**Calculated gap between filled and empty levels, maximum shift of a host atom, defect formation energy and outward shift of the neighbours for point defects in crystals that contain zinc**

Below are the calculated gap between filled and empty levels, maximum shift of a host atom, defect formation energy and outward shift of the neighbours of 8 point defects in crystals that contain zinc. The calculations used r2SCAN as implemented in the unnamed plane-wave code.

```
crystal      crystal structure                                             defect  gap between filled and empty levels (eV)  max. shift of a host atom (Å)  defect formation energy (eV)  mean outward shift of neighbours (Å)
Mg2Zn3S5                   R3m  Mg-on-Zn antisite (site 3 of 3), cell of 30 atoms                                     3.100                           0.08                         -1.33                                  0.08
Mg2Zn3TeSe4                R3m  Te-on-Se antisite (site 4 of 4), cell of 40 atoms                                     1.196                           0.15                          1.05                                  0.14
MgZnO2                   P-4m2                       Mg vacancy, cell of 31 atoms                                     0.000                           0.21                          8.91                                  0.21
MgZn3Cd2O6                  Cm         Cd vacancy (site 2 of 2), cell of 35 atoms                                     0.000                           0.24                          5.22                                  0.05
MgZn2O3                   Pmm2          O vacancy (site 2 of 4), cell of 23 atoms                                     1.907                           0.28                          4.63                                 -0.14
HfZn2SnO6                   R3  Sn-on-Zn antisite (site 2 of 2), cell of 40 atoms                                     1.824                           0.31                          2.68                                  0.31
Zn2BiSbO6                  R-3                       Zn vacancy, cell of 39 atoms                                     0.000                           0.34                          4.86                                  0.18
ZnCd5Se3S3                P3m1          S vacancy (site 1 of 3), cell of 47 atoms                                     1.399                           0.81                          3.03                                 -0.23
```

In defect formation energy, the table spans from the Mg-on-Zn antisite in Mg2Zn3S5, at -1.33 eV, up to the Mg vacancy in MgZnO2, at 8.91 eV. In most pairs of crystals, the one with the larger gap between filled and empty levels has the lower defect formation energy. A departure from this pattern is seen for the O vacancy in MgZn2O3 and the Te-on-Se antisite in Mg2Zn3TeSe4. Their gaps between filled and empty levels are 1.907 eV and 1.196 eV, so the O vacancy in MgZn2O3 has the larger gap between filled and empty levels, but the defect formation energies are 4.63 eV and 1.05 eV, so the defect formation energy of the O vacancy in MgZn2O3 is higher. The mean defect formation energy is 5.26 eV for the 5 crystals that contain oxygen and 0.92 eV for all other entries.

The defect energies are given for neutral defects, with atoms exchanged with the pure elements.